Table of volume per atom and formation energy for crystals of space group P2_13

The 15 crystals of space group P2_13 in the table come with their volume per atom and formation energy. These are PBEsol results from VASP.

| crystal | volume per atom (Å³) | formation energy (eV/atom) |
|---|---|---|
| MnPb | 19.461 | 0.53 |
| ReGe | 14.581 | 0.08 |
| PdGe | 15.399 | -0.40 |
| NaClO3 | 14.078 | -0.78 |
| BeAu | 12.628 | -0.21 |
| GaFe | 12.565 | -0.12 |
| NbPdSe | 18.676 | -0.16 |
| TiGe | 15.904 | -0.53 |
| HfSO | 14.866 | -2.67 |
| RuSi | 12.896 | -0.70 |
| PdSeS | 18.053 | -0.28 |
| PdBiTe | 24.479 | -0.36 |
| Hg3PClO4 | 16.118 | -1.19 |
| AlPd | 14.269 | -0.94 |
| CaPt | 20.890 | -0.62 |

Of all entries, MnPb has the highest formation energy, 0.53 eV/atom. HfSO has the lowest one, -2.67 eV/atom. We see no clear pattern between volume per atom and formation energy in this set.